# Table of density of states near the Fermi level, Fermi velocity and volume per atom for crystals that contain molybdenum

The following 15 crystals that contain molybdenum are shown with density of states near the Fermi level, Fermi velocity and volume per atom. The calculations used r2SCAN and were run in VASP.

| crystal | structure | DOS within 0.2 eV of the Fermi level (states/eV per atom) | mean Fermi velocity (×10⁵ m/s) | volume per atom (Å³) |
|---|---|---|---|---|
| NbMoN2 | R-3m | 0.7 | 5.3 | 10.440 |
| TaMo3 | Cmmm | 0.4 | 7.3 | 16.207 |
| MoC | Cmcm | 0.5 | 6.2 | 11.288 |
| WMo | Imma | 0.5 | 7.5 | 15.828 |
| PtIrWMo | Pmm2 | 0.5 | 5.7 | 15.027 |
| MoSi2 | fluorite | 0.8 | 4.6 | 16.514 |
| TaMoC2 | P-6m2 | 0.5 | 3.7 | 10.933 |
| Hf2Mo | I4/mmm | 1.3 | 3.6 | 19.732 |
| W2Mo | P-3m1 | 0.4 | 8.2 | 15.890 |
| ZrMoCN | P4/mmm | 0.4 | 6.0 | 11.316 |
| TaWMo2 | P2/m | 0.4 | 7.7 | 16.250 |
| RuMoSi | half-Heusler | 0.2 | 3.4 | 16.123 |
| Mo2C | CdI2 type | 0.5 | 6.5 | 12.530 |
| NiMo | WC type | 0.9 | 4.5 | 13.201 |
| CoRuMo2 | P3m1 | 0.8 | 4.1 | 14.131 |

The volume per atom is largest for Hf2Mo (19.732 Å³) and smallest for NbMoN2 (10.440 Å³). No clear link between volume per atom and density of states near the Fermi level appears in these data. Crystals that contain carbon, 4 of them, have a mean volume per atom of 11.517 Å³. The remaining ones have a mean of 15.395 Å³.